Using GPAW with PBEsol, we computed the band gaps of 15 crystals that contain magnesium. The table summarizes the results. Prior to these calculations, each structure was relaxed using PBE. Unlike the other columns, the mean atomic mass follows directly from the formula.

```
crystal,structure,band gap (eV),mean atomic mass (u)
Mg4Hf2SiSnN8,P1,2.26,44.57
SrMgHfTiO6,Pmmm,2.03,43.43
MgIn2O4,spinel,1.75,45.42
MgSe,rock salt,1.72,51.64
MgCdSe2,P3m1,1.18,73.66
Mg2ZnCdO4,Pm,1.11,36.30
MgZnB4C4,P2/m,0.56,18.10
MgCd2HgSe4,Pmm2,0.39,95.70
MgAg2SnSe4,C2/m,0.00,84.33
Mg14AlBi,P-6m2,0.00,36.01
Mg4N,Pm-3m,0.00,22.25
MgCuSeS,Pmm2,0.00,49.72
MgFeB4,P6/mmm,0.00,20.57
CaMg4Sc,P-6m2,0.00,30.38
Ba2Mg3ZrHfCo2,Pm,0.00,81.68
```

Averaged over the 3 entries that contain oxygen, the band gap is 1.63 eV. For the rest it is 0.51 eV. Here the mean atomic mass does not follow the band gap in any obvious way.

Some of these crystals exist only on paper, and calculations like these cannot tell which ones can be made.